For 18 crystals that contain tantalum, the transverse speed of sound and Grüneisen parameter were obtained from PET-OMAD-S calculations carried out with UPET, and the results are collected in the following table.

```
crystal   structure  transverse speed of sound (km/s)  Grüneisen parameter at 300 K
TaGa3        I4/mmm                              2.33                         2.629
TaIr3    Cu3Au type                              3.09                         2.140
TaAs2        I4/mmm                              2.75                         2.123
Ta3Au         Pm-3n                              1.96                         2.019
Ta3Nb         Fm-3m                              1.24                         1.784
Ta3V          Fm-3m                              1.25                         1.784
TaRuN        P4/nmm                              3.33                         1.735
Ta2MoN3       P-6m2                              3.71                         1.712
Ta2VB6         R-3m                              4.52                         1.688
TaNbW2        F-43m                              2.04                         1.659
TaSiGe       P4/nmm                              3.04                         1.655
TiTaNb2     Heusler                              1.38                         1.610
TaAs         I4_1md                              2.71                         1.573
TaMo         P4/nmm                              2.22                         1.566
TaMo2          Fmmm                              2.46                         1.520
Ta4AsP3          C2                              2.99                         1.514
YTaO4          P2/c                              3.05                         1.331
TaInO4         P2/c                              2.88                         0.732
```

The transverse speed of sound ranges from 1.24 km/s for Ta3Nb to 4.52 km/s for Ta2VB6. Within this set, the Grüneisen parameter does not follow the transverse speed of sound in any recognizable way. Although the transverse speed of sound of TaIr3 (3.09 km/s) is close to that of YTaO4 (3.05 km/s), the two differ markedly in Grüneisen parameter, with 2.140 and 1.331.